In this exercise we examine 13 crystals that contain lanthanum. The table reports their density of states near the Fermi level, volume per atom and density, each calculated with rSCAN as implemented in GPAW.

```
crystal      structure  DOS within 0.2 eV of the Fermi level (states/eV per atom)  volume per atom (Å³)  density (g/cm³)
LaS          rock salt                                                        0.5                 25.46            5.575
LaHg         CsCl type                                                        1.4                 29.91            9.423
LaMg         CsCl type                                                        1.0                 31.56            4.293
LaH2          fluorite                                                        0.3                 15.13            5.155
LaMg3            Fm-3m                                                        0.5                 26.40            3.330
LaAg         CsCl type                                                        0.9                 27.78            7.376
LaCu2           P6/mmm                                                        0.6                 20.65            7.128
LaZn5           P6/mmm                                                        0.4                 17.74            7.265
Li2La           P6/mmm                                                        1.0                 27.21            3.108
CsLaNi4As4        C2/m                                                        0.7                 19.65            6.814
LaB6             Pm-3m                                                        0.1                 10.18            4.747
LaZn         CsCl type                                                        1.0                 26.40            6.425
LaIn3       Cu3Au type                                                        0.5                 26.95            7.446
```

The density ranges from 3.108 g/cm³ for Li2La to 9.423 g/cm³ for LaHg. No consistent connection between the density and the density of states near the Fermi level can be discerned in these data.